# Properties of crystals of space group P6_3mc: elastic constant C12, volume per atom and elastic constant C44

For each of 18 crystals of space group P6_3mc, the table records the elastic constant C12, volume per atom and elastic constant C44 as calculated with MACE-MPA-0+D3(BJ) in MACE.

```
crystal  C12 (GPa)  volume per atom (Å³)  C44 (GPa)
In2TeSe      19.19                  32.7          6
NbTlC2       47.60                  16.0         10
In2SeS       28.96                  28.8         15
YScCO        97.37                  15.3         44
GaSe         27.97                  24.7         14
HfSiC2      143.36                  13.2          2
WSeS         39.87                  19.5         19
HgZnTe2      39.11                  31.8         14
MoTeSe       32.76                  22.4         13
NbInC2       91.53                  15.4         26
ZnHgSe2      44.60                  26.0         12
TiSiC2      189.54                  11.5         45
MgZnSe2      46.43                  24.5         16
GaTe         26.93                  29.1         16
YGaCO        89.92                  13.4         58
YInCO        95.17                  16.1         41
MoSeS        52.49                  18.8         12
NbAlC2      112.61                  13.1         41
```

- In this table the highest elastic constant C12 belongs to TiSiC2 (189.54 GPa) and the lowest to In2TeSe (19.19 GPa).
- As a rule, though not without exceptions, the crystals whose volume per atom is larger have the lower elastic constant C12.
- Compared with GaSe, HgZnTe2 has the larger volume per atom (31.8 Å³ against 24.7 Å³) and yet the higher elastic constant C12 (39.11 GPa against 27.97 GPa).